# Table of change in volume per atom and substitution energy for bismuth-doped crystals

The change in volume per atom and substitution energy reported here for 7 bismuth-doped crystals are calculated values. I obtained them with PBE, as implemented in Quantum ESPRESSO, and list them in the table.

```
crystal    crystal structure                      defect  change in volume (%)  substitution energy (eV)
Cd2HgTe2S               P3m1  Bi-doped, cell of 24 atoms                   0.2                       1.1
RuTe2                   Pa-3  Bi-doped, cell of 24 atoms                   0.7                       1.2
ZrTiPb2O6               P4mm  Bi-doped, cell of 40 atoms                  -0.3                       1.2
HfSi2SnO8              I-4m2  Bi-doped, cell of 48 atoms                   2.0                       2.1
Si3Ge3N8                R-3m  Bi-doped, cell of 28 atoms                   7.6                       5.6
NbN                  WC type  Bi-doped, cell of 36 atoms                   2.3                       6.4
ZrHfTi2N4              I-4m2  Bi-doped, cell of 32 atoms                   4.2                       7.6
```

The change in volume per atom ranges from -0.3 % for Bi-doped ZrTiPb2O6 to 7.6 % for Bi-doped Si3Ge3N8. I observe a general tendency for the substitution energy to be higher in crystals whose change in volume per atom is larger, with some exceptions.

I find a departure from this tendency in Bi-doped Cd2HgTe2S and Bi-doped ZrTiPb2O6. The change in volume per atom is 0.2 % for Bi-doped Cd2HgTe2S and -0.3 % for Bi-doped ZrTiPb2O6, so it is larger for Bi-doped Cd2HgTe2S, yet the substitution energy of Bi-doped Cd2HgTe2S, 1.1 eV, is lower than the 1.2 eV of Bi-doped ZrTiPb2O6. Splitting the table, the 3 crystals that contain nitrogen average 4.7 % in change in volume per atom, while the others average 0.7 %.